# The density of states near the Fermi level, net spin moment per atom and degree of spin polarisation near the Fermi level of crystals of the WC type

Below you will find 6 crystals of the WC type. Their density of states near the Fermi level, net spin moment per atom and degree of spin polarisation near the Fermi level were calculated with revPBE, and FLEUR was the program used. These calculations start from structures that had already been relaxed with PBEsol. The column with the mean atomic mass is worked out from the formula and is not an output of the calculations.

```
crystal,DOS within 0.2 eV of the Fermi level (states/eV per atom),mean atomic mass (u),net moment per atom (μB),degree of spin polarisation (%)
ErHf,7.47,172.9,1.21,83.5
ErNb,3.49,130.1,1.32,63.5
NiPd,1.93,82.6,0.53,83.1
NiPt,1.64,126.9,0.54,74.6
CoPd,0.99,82.7,1.11,73.5
CoPt,0.96,127.0,1.10,63.1
```

One trend stands out: when the degree of spin polarisation near the Fermi level is higher, the density of states near the Fermi level is in most cases higher too. Exceptions do occur, such as NiPt compared with ErNb. With 74.6 % against 63.5 %, NiPt has the higher degree of spin polarisation near the Fermi level, but its density of states near the Fermi level (1.64 states/eV per atom) is lower than that of ErNb (3.49 states/eV per atom). Among these crystals, ErHf has the highest degree of spin polarisation near the Fermi level (83.5 %). The lowest value, 63.1 %, is found for CoPt. Two crystals, ErHf and NiPd, have nearly equal degree of spin polarisation near the Fermi level (83.5 %, 83.1 %). Their density of states near the Fermi level, on the other hand, is clearly different: 7.47 states/eV per atom compared with 1.93 states/eV per atom.